## Electron affinity and band gap of films with (001) faces from calculation

In the following table you will find 9 films with (001) faces together with their electron affinity and band gap. All of these numbers were calculated with LDA in CP2K. All structures come from an earlier relaxation with PBE.

| crystal | crystal structure | film | electron affinity (eV) | band gap (eV) |
|---|---|---|---|---|
| Sc2AlN3(001) | Immm | 9.2 Å | 2.796 | 0.85 |
| Ge(001) | P4_32_12 | 5.3 Å, H-capped | 3.075 | 1.80 |
| Mg2ZnO3(001) | Immm | 18.2 Å | 3.294 | 1.28 |
| Si(001) | Ia-3 | 6.7 Å, H-capped | 3.625 | 0.71 |
| Si2Ge(001) | C2/m | 22.5 Å, H-capped | 3.633 | 0.53 |
| KSbSe2(001) | P2/c | 18.8 Å | 4.126 | 0.96 |
| TiO2(001) | – | 9 Å, O at the surface | 4.315 | 2.35 |
| KIO4(001) | I4_1/a | 9.7 Å | 5.255 | 2.63 |
| Ti3S2O4(001) | – | 9 Å, S at the surface | 5.670 | 0.54 |

There is no clear tendency linking the electron affinities and the band gaps of these crystals. Averaged over the 4 crystals that contain oxygen, the electron affinity is 4.633 eV, compared with 3.451 eV for the remaining crystals. The electron affinity ranges from 2.796 eV for Sc2AlN3(001) to 5.670 eV for Ti3S2O4(001).